Crystals that contain silicon: calculated mean nearest-neighbour distance and density

This table holds calculated values, not measured ones: the mean nearest-neighbour distance and density of 15 crystals that contain silicon, obtained with PET-OMAD-S in UPET 0.3.1.

| crystal | structure | mean nearest-neighbour distance (Å) | density (g/cm³) |
|---|---|---|---|
| Zr3TaSi2Ge2 | Fmmm | 2.69 | 7.76 |
| ZrHf2TiSi4 | Pmm2 | 2.67 | 7.59 |
| ScTaAlGaSi2 | C2 | 2.65 | 6.56 |
| CaZn2Si2 | P4/nmm | 2.57 | 4.29 |
| WMo2Si6 | C222 | 2.55 | 7.58 |
| HfSiGe2 | P-4m2 | 2.46 | 6.09 |
| PtSi | P2_13 | 2.45 | 12.67 |
| Zr2TiNiSi4 | Pm | 2.44 | 5.35 |
| Ta2Si3C5 | I-4m2 | 1.94 | 7.11 |
| TaSi4C5 | R3m | 1.92 | 5.29 |
| Si5SnC6 | R3 | 1.91 | 4.10 |
| VSiC2 | P3m1 | 1.90 | 3.95 |
| TiSi5C6 | P3m1 | 1.90 | 3.34 |
| Si3Ge2SnN8 | C2 | 1.77 | 4.95 |
| ZnSi2SnO6 | C2/c | 1.71 | 4.18 |

The largest mean nearest-neighbour distance in the table belongs to Zr3TaSi2Ge2, at 2.69 Å, and the smallest to ZnSi2SnO6, at 1.71 Å. On the whole, the mean nearest-neighbour distance is larger where the density is higher, though not in every case. The tendency does not hold for Ta2Si3C5 and CaZn2Si2. The density of Ta2Si3C5 is 7.11 g/cm³ and that of CaZn2Si2 is 4.29 g/cm³, but the mean nearest-neighbour distance of Ta2Si3C5, 1.94 Å, is smaller than the 2.57 Å of CaZn2Si2. Zr2TiNiSi4 and TaSi4C5 have nearly the same density, 5.35 g/cm³ and 5.29 g/cm³, but clearly different mean nearest-neighbour distances: 2.44 Å and 1.92 Å.